**Computed mean nearest-neighbour distance, Poisson's ratio, longitudinal speed of sound and Young's modulus across crystals of four elements**

We calculate mean nearest-neighbour distance, Poisson's ratio, longitudinal speed of sound and Young's modulus for 8 crystals of four elements with PET-OMAD-S, using UPET, and list them below.

```
crystal	structure	mean nearest-neighbour distance (Å)	Poisson's ratio	longitudinal speed of sound (km/s)	Young's modulus (GPa)
MgSiSbAs	I2_12_12_1	2.4950	0.32	4.490	56
BaZnPdAs2	C2/m	2.6947	0.32	3.547	61
Ti2VMoN2	Imm2	1.9840	0.30	7.037	235
AlInAg2Te4	I-4	2.6878	0.34	3.389	43
Ge6Te2Se3S	Pm	2.6755	0.26	3.590	61
Ge3Sn2Te4Se	Cm	2.8205	0.25	3.245	55
Ga2In3Sb4As	R3m	2.6591	0.29	3.640	57
Al2GaPN2	P3m1	1.9897	0.29	7.653	167
```

- Across the table, Young's moduli and longitudinal speeds of sound mostly rise together.
- Exceptions exist, among them BaZnPdAs2 and MgSiSbAs. The Young's modulus of BaZnPdAs2 is higher (61 GPa versus 56 GPa), while its longitudinal speed of sound is lower (3.547 km/s versus 4.490 km/s).
- The highest Young's modulus belongs to Ti2VMoN2 (235 GPa), the lowest to AlInAg2Te4 (43 GPa).
- The mean Young's modulus is 53 GPa for the 3 crystals that contain tellurium and 115 GPa for all others.